Transverse speed of sound and shear modulus, crystals that contain titanium

Listed here are 12 crystals that contain titanium and their transverse speed of sound and shear modulus, each value calculated by VASP 6.6.1 with BEEF-vdW.

| crystal | structure | transverse speed of sound (km/s) | shear modulus (GPa) |
|---|---|---|---|
| TiCr3N4 | Pm-3m | 5.275 | 163 |
| TiNbAl2 | P4/mmm | 3.690 | 67 |
| Ti3Cu | Pm-3n | 3.040 | 51 |
| Ti4C3N | Pm-3m | 6.251 | 195 |
| Ti4PdPt3Ge4 | P-43m | 2.372 | 51 |
| TiZnCu2Se2S2 | Fmm2 | 2.094 | 20 |
| TiAl | P4/mmm | 4.276 | 70 |
| TiZn2GeO6 | R3 | 3.871 | 83 |
| TiO2 | Fd-3m | 3.070 | 17 |
| Ti3CrN4 | Pm-3m | 5.545 | 170 |
| Ti4Pd3PtGe4 | P-43m | 2.426 | 45 |
| TiNi3 | Cu3Au type | 3.421 | 91 |

- On the whole, shear modulus follows transverse speed of sound: the higher the transverse speed of sound, the higher the shear modulus, with exceptions.
- One exception: the transverse speed of sound of TiO2 is higher than that of Ti4PdPt3Ge4, 3.070 km/s against 2.372 km/s, yet its shear modulus, 17 GPa, is lower than 51 GPa.
- Ti4C3N has the highest shear modulus at 195 GPa. TiO2 has the lowest shear modulus at 17 GPa.
- For the 3 crystals that contain nitrogen, mean shear modulus is 176 GPa. For all others it is 55 GPa.